We calculate the work function and density of states near the Fermi level of 16 films with (11-20) faces with PBE, using CP2K 2026.2, and collect the values in the table below. The crystal structures come from an earlier relaxation with PBEsol.

```
crystal            crystal structure    film  work function (eV)  DOS within 0.2 eV of the Fermi level (states/eV per atom)
BaZrPI(11-20)                    R3m   4.1 Å                 2.4                                                      1.121
Y(11-20)                         hcp   5.4 Å                 2.9                                                      2.040
Ti2NO(11-20)                    R-3m   6.0 Å                 2.9                                                      0.829
HfNbCN(11-20)                  P-6m2   7.4 Å                 3.0                                                      0.298
HfMoN2(11-20)                  P-6m2   3.6 Å                 3.1                                                      0.614
Hf4C3N(11-20)                   R-3m   6.5 Å                 3.2                                                      0.318
HfVN2(11-20)                   P-6m2   4.4 Å                 3.5                                                      0.802
TiTaCN(11-20)                    R3m   6.1 Å                 3.9                                                      0.414
TaC(11-20)                   WC type   9.1 Å                 4.2                                                      0.543
Ag(11-20)                        hcp   5.7 Å                 4.2                                                      0.377
CoNiO2(11-20)                   R-3m   7.0 Å                 4.3                                                      0.698
WN(11-20)                    WC type  10.0 Å                 4.5                                                      0.471
NiRuGe4(11-20)                  R-3m   4.1 Å                 4.6                                                      0.458
IrRu(11-20)                  WC type   6.8 Å                 4.7                                                      1.411
NiPd2IrSi2(11-20)               P3m1   7.9 Å                 4.9                                                      0.545
LiNiSeS(11-20)                  P3m1   6.9 Å                 4.9                                                      0.520
```

In this table, the work function does not follow the density of states near the Fermi level in any clear way. The density of states near the Fermi level is highest for Y(11-20), at 2.040 states/eV per atom, and lowest for HfNbCN(11-20), at 0.298 states/eV per atom. Averaged over the 4 crystals that contain carbon, the density of states near the Fermi level is 0.393 states/eV per atom, compared with 0.824 states/eV per atom for the rest.